We have now completed PBE calculations in SIESTA 5.4.2 for 10 crystals that contain platinum, and the table below gives the resulting formation energy and degree of spin polarisation near the Fermi level for each of them.

| crystal | formation energy (eV/atom) | degree of spin polarisation (%) |
|---|---|---|
| MnFePt6 (P4/mmm) | -0.31 | 4 |
| TiAl2CoPt2 (Amm2) | -0.75 | 7 |
| Mn2Co3Pt3 (P-4m2) | -0.15 | 17 |
| MnPtO4 (Cmmm) | -1.17 | 43 |
| FeNiPt (Imm2) | -0.18 | 52 |
| NiCu2Pt (P3m1) | 0.01 | 57 |
| Fe2Co3Pt (Cmmm) | -0.05 | 66 |
| FeNi2Pt (P2/m) | -0.11 | 68 |
| Fe2CoPt (P2/m) | -0.05 | 69 |
| Co2NiPt (Pmmm) | -0.03 | 73 |

The degree of spin polarisation near the Fermi level ranges from 4 % for MnFePt6 up to 73 % for Co2NiPt. The table suggests that a higher formation energy goes, more often than not, with a higher degree of spin polarisation near the Fermi level. The comparison between NiCu2Pt and Fe2CoPt runs the other way. Although the formation energy of NiCu2Pt is higher, at 0.01 eV/atom against -0.05 eV/atom, its degree of spin polarisation near the Fermi level is lower, at 57 % against 69 %.